Here are 14 films that contain scandium, each with its minimum direct gap and electron affinity as calculated using PBE in Quantum ESPRESSO 7.5.

| crystal | crystal structure | film | minimum direct gap (eV) | electron affinity (eV) |
|---|---|---|---|---|
| ScCoTe(110) | half-Heusler | 4.3 Å | 0.225 | 3.267 |
| ScInCu2O4(11-20) | P-3m1 | 8.3 Å | 0.530 | 3.953 |
| Lu2Sc2SeO5(001) | – | 12 Å, Se at the surface | 0.531 | 4.390 |
| Sc4AlInN6(010) | Pmmn | 14.2 Å | 0.549 | 2.769 |
| Lu2Sc4Al3N9(10-10) | – | 8 Å, Lu at the surface | 0.549 | 2.917 |
| Lu2Sc3N5(010) | Immm | 4.6 Å | 0.595 | 2.581 |
| YSc2InN4(100) | I-4m2 | 7.0 Å | 0.773 | 2.955 |
| Sc2InN3(110) | I4/mmm | 6.9 Å | 1.157 | 2.919 |
| Sc4InN5(100) | I4/m | 10.8 Å | 1.204 | 2.687 |
| Lu2YSc3In3N9(010) | – | 7 Å, Lu at the surface | 1.373 | 2.859 |
| Li2ScBiS4(010) | C2/m | 9.5 Å | 1.383 | 3.921 |
| Ba2ScTaS6(11-20) | R-3 | 7.1 Å | 1.574 | 4.413 |
| ScAl2GaN4(010) | Cm | 4.9 Å | 1.751 | 3.120 |
| CuScO2(11-20) | P6_3/mmc | 4.9 Å | 1.996 | 2.198 |

As far as this table goes, the electron affinity and the minimum direct gap seem to be unrelated. Of all the crystals here, Ba2ScTaS6(11-20) has the largest electron affinity, at 4.413 eV, and CuScO2(11-20) the smallest electron affinity, at 2.198 eV. A similar electron affinity need not mean a similar minimum direct gap. ScInCu2O4(11-20) and Li2ScBiS4(010) are all but level on electron affinity, at 3.953 eV and 3.921 eV, but their minimum direct gap comes to 0.530 eV and 1.383 eV respectively. Among the 8 crystals that contain nitrogen, the mean electron affinity comes to 2.851 eV, whereas the other crystals average 3.690 eV.